This table holds calculated minimum optical phonon frequency, mean nearest-neighbour distance and lattice parameter c for 10 crystals of space group I-42m that contain oxygen. The method is PBE, the unnamed program.

```
crystal    min. optical phonon at Γ (cm⁻¹)  mean nearest-neighbour distance (Å)  c (Å)
Zr2HfSnO8                            48.54                                2.049  10.64
Hf3NbO8                             −58.32                                2.040  10.47
SrHf2PbO6                           −84.98                                2.206   8.37
SrZr2PbO6                           −91.01                                2.216   8.42
SrCaRu2O6                          −152.36                                2.095   8.00
SrTi2PbO6                          −169.88                                2.122   7.92
TiTa2SnO8                          −177.00                                1.949  11.42
SrTi2SnO6                          −178.02                                2.106   7.92
LuYAl2O6                           −191.53                                1.972   7.44
YTiAl2O6                           −237.94                                1.949   7.37
```

The largest lattice parameter c in the table belongs to TiTa2SnO8, 11.42 Å, the smallest to YTiAl2O6, 7.37 Å. Crystals with a higher minimum optical phonon frequency mostly have a larger lattice parameter c as well. Exceptions exist. For SrHf2PbO6, the minimum optical phonon frequency is −84.98 cm⁻¹ and the lattice parameter c 8.37 Å, for TiTa2SnO8 they are −177.00 cm⁻¹ and 11.42 Å, so the minimum optical phonon frequency of SrHf2PbO6 is higher while its lattice parameter c is smaller. The minimum optical phonon frequency hardly differs between TiTa2SnO8 (−177.00 cm⁻¹) and SrTi2SnO6 (−178.02 cm⁻¹), while the lattice parameter c does (11.42 Å against 7.92 Å). In the series SrTi2PbO6 7.92 Å, SrZr2PbO6 8.42 Å, SrHf2PbO6 8.37 Å, one element moves down its group, but the lattice parameter c does not change in one direction throughout. Averaged over the 3 crystals that contain tin, the lattice parameter c is 9.99 Å, against 8.28 Å for the others.

In this table a negative frequency stands for an imaginary one, which means the structure is not stable in this form. These results say nothing about whether every crystal listed can be made. Some of them exist only on paper.